We ran revTPSS in VASP on 9 crystals of space group R3m. What came out is the band gap and effective hole mass you see in the table. We didn't relax the structures in this step. They'd been relaxed with PBEsol before.

```
crystal      band gap (eV)  hole mass (mₑ)
Zr2Si3C5             1.003            1.61
Y2GaInN4             1.075            0.63
Si7SnC8              0.407            0.59
Mg3Zn2Se2S3          2.265            0.45
Al3Ga2AsP4           1.358            0.32
Al2AsP               1.374            0.30
Al5SbAs4             0.580            0.29
Al3In2AsP4           1.352            0.27
Si7Ge                0.483            0.21
```

Which crystal has the largest band gap? That's Mg3Zn2Se2S3, at 2.265 eV. The smallest belongs to Si7SnC8, at 0.407 eV. In this set of crystals, the band gap and the effective hole mass don't show a clear connection. Mean band gap: 0.631 eV for the 3 crystals that contain silicon, 1.334 eV for the others.